The values of substitution energy and distance to the site's neighbours in this table are calculated, not measured. They come from PET-OMAD-S runs in UPET for 8 silver-doped crystals that contain gold.

| crystal | crystal structure | defect | substitution energy (eV) | mean distance to neighbours (Å) |
|---|---|---|---|---|
| CaAl8Au4Si | P4mm | Ag-doped, cell of 28 atoms | 1.07 | 2.5782 |
| CuAu | P4/mmm | Ag-doped, cell of 32 atoms | 0.23 | 2.7228 |
| CuAu5Sn6 | C2/m | Ag-doped, cell of 36 atoms | 0.44 | 2.8217 |
| In2CuAu3 | P4mm | Ag-doped, cell of 24 atoms | 0.27 | 2.8479 |
| In2Au | antifluorite | Ag-doped, cell of 24 atoms | 0.47 | 2.8573 |
| LuInAu2 | Heusler | Ag-doped, cell of 32 atoms | 0.56 | 2.9392 |
| Cd8Au5 | I-43m | Ag-doped, cell of 26 atoms | 0.14 | 3.0179 |
| Mg5Au | R32 | Ag-doped, cell of 24 atoms | 0.80 | 3.0571 |

The largest distance to the site's neighbours here is 3.0571 Å, for Ag-doped Mg5Au. The smallest is 2.5782 Å, for Ag-doped CaAl8Au4Si. Knowing the substitution energy of a crystal in this table says little about its distance to the site's neighbours. Defect energies refer to neutral defects. The reference for added or removed atoms is the pure elements.